## Gap between filled and empty levels, maximum shift of a host atom and outward shift of the neighbours calculated for point defects in crystals that contain oxygen

We calculated the gap between filled and empty levels, maximum shift of a host atom and outward shift of the neighbours of 9 point defects in crystals that contain oxygen with r2SCAN in VASP 6.6.1. The table gives the values.

| crystal | crystal structure | defect | gap between filled and empty levels (eV) | max. shift of a host atom (Å) | mean outward shift of neighbours (Å) |
|---|---|---|---|---|---|
| RbHf2GaO6 | P4/mmm | O vacancy (4-fold site), cell of 29 atoms | 3.06 | 0.9 | 0.2 |
| CdSi2SnO6 | C2/c | Sn-on-Cd antisite, cell of 40 atoms | 2.98 | 0.5 | 0.2 |
| ZrHfO4 | Pmn2_1 | Zr vacancy, cell of 23 atoms | 0.63 | 0.5 | 0.2 |
| SiGe2SnO8 | Imm2 | O vacancy (site 3 of 4), cell of 35 atoms | 2.34 | 0.3 | −0.1 |
| Na3BiO4 | P2/c | Bi vacancy, cell of 31 atoms | 0.04 | 0.3 | 0.2 |
| MgZn2O3 | P-3m1 | Mg vacancy, cell of 23 atoms | 0.00 | 0.2 | 0.1 |
| LuScTa2O8 | C2 | O vacancy (site 1 of 4), cell of 23 atoms | 1.42 | 0.1 | 0.0 |
| BaTiO3 | Amm2 | Ba vacancy, cell of 29 atoms | 0.00 | 0.1 | 0.0 |
| SrSiO3 | cubic perovskite | Sr vacancy, cell of 39 atoms | 0.00 | 0.1 | 0.0 |

Crystals with a larger gap between filled and empty levels mostly had a larger maximum shift of a host atom as well. Comparing the O vacancy in SiGe2SnO8 with the Zr vacancy in ZrHfO4 went against the tendency: the gap between filled and empty levels of the O vacancy in SiGe2SnO8 was larger (2.34 eV against 0.63 eV), yet its maximum shift of a host atom was smaller (0.3 Å against 0.5 Å). The tendency was also broken by the O vacancy in LuScTa2O8 and the Bi vacancy in Na3BiO4. At 1.42 eV, the gap between filled and empty levels of the O vacancy in LuScTa2O8 was larger than the 0.04 eV of the Bi vacancy in Na3BiO4, but the maximum shift of a host atom of the O vacancy in LuScTa2O8, at 0.1 Å, was smaller than the 0.3 Å found for the Bi vacancy in Na3BiO4.